Here we turn to 18 point defects in crystals that contain tungsten, whose density of states near the Fermi level and change in volume per atom were calculated with LDA. All calculations were made in VASP 6.6.1, and the table below sets out the results.

| crystal | crystal structure | defect | DOS within 0.4 eV of the Fermi level (states/eV per atom) | change in volume (%) |
|---|---|---|---|---|
| WB3 | R-3m | 25% V | 0.112 | -1.913 |
| NbW2C2N | P3m1 | S-doped, cell of 24 atoms | 0.177 | 3.449 |
| W2Si3Ge | I4_1md | Ga-doped, cell of 24 atoms | 0.193 | 0.593 |
| WSiGe | I4mm | 11.1% Ta | 0.222 | 0.727 |
| WMoC2 | P-3m1 | S-doped, cell of 36 atoms | 0.275 | 1.863 |
| RbWN2F | P4/mmm | 25% C | 0.312 | 2.455 |
| TaWSe2S2 | P3m1 | Sb-doped, cell of 24 atoms | 0.354 | 2.248 |
| HfWN | P31m | P-doped, cell of 27 atoms | 0.360 | 3.651 |
| TiWN | Cm | 11.1% Zr | 0.403 | 1.648 |
| NbWSe2S2 | P-6m2 | 12.5% As | 0.429 | -0.672 |
| HfAl2W3C2 | P3m1 | Hg-doped, cell of 32 atoms | 0.432 | 1.253 |
| W | bcc | 3.12% Mo | 0.486 | -0.134 |
| WMo3N4 | P-3m1 | 25% O | 0.538 | 1.371 |
| Nb2W2Mo | I4/mmm | 10% Hf | 0.548 | 0.511 |
| ZrTiW2Si4 | Pmm2 | Bi-doped, cell of 32 atoms | 0.594 | 2.659 |
| Re3W4 | I4mm | 25% Ta | 0.765 | 1.410 |
| TaCo6W | P-6m2 | 16.7% Ni, +0.75% biaxial strain in the (0001) plane | 0.849 | 0.279 |
| TiW | Cmmm | 6.25% Hf | 1.193 | 0.824 |

One looks in vain here for a clear link between the density of states near the Fermi level and the change in volume per atom.